## Calculated ionisation energy and surface energy of films that contain scandium

This table lists the ionisation energy and surface energy of 11 films that contain scandium, calculated with PBEsol in Quantum ESPRESSO 7.5.

| crystal | crystal structure | film | ionisation energy (eV) | surface energy (J/m²) |
|---|---|---|---|---|
| ScCoTe(110) | half-Heusler | 8.4 Å | 3.6 | 1.374 |
| ScAl3In2N6(10-10) | P31m | 9.8 Å | 5.5 | 1.526 |
| YScInN3(010) | Imm2 | 7.0 Å | 3.9 | 1.058 |
| ScAlN2(11-20) | P3m1 | 8.3 Å | 4.3 | 1.565 |
| Sc3In2N5(110) | I4/mmm | 9.1 Å | 4.2 | 1.094 |
| Sc2GaInO6(10-10) | P-3m1 | 8.7 Å | 5.9 | 0.940 |
| LiScS2(11-20) | P-6m2 | 17.4 Å | 5.0 | 0.430 |
| Sc2AlGaN4(11-20) | P3m1 | 8.3 Å | 4.4 | 1.556 |
| ScAlTeC(11-20) | R3m | 11.4 Å | 4.4 | 0.667 |
| ScTaO4(110) | I4_1md | 7.1 Å | 7.7 | 1.154 |
| ScInO3(0001) | R-3 | 4.8 Å | 5.4 | 1.295 |

Knowing the ionisation energy of a crystal here doesn't tell you much about its surface energy. Among these, ScTaO4(110) has the highest ionisation energy (7.7 eV) and ScCoTe(110) has the lowest ionisation energy (3.6 eV).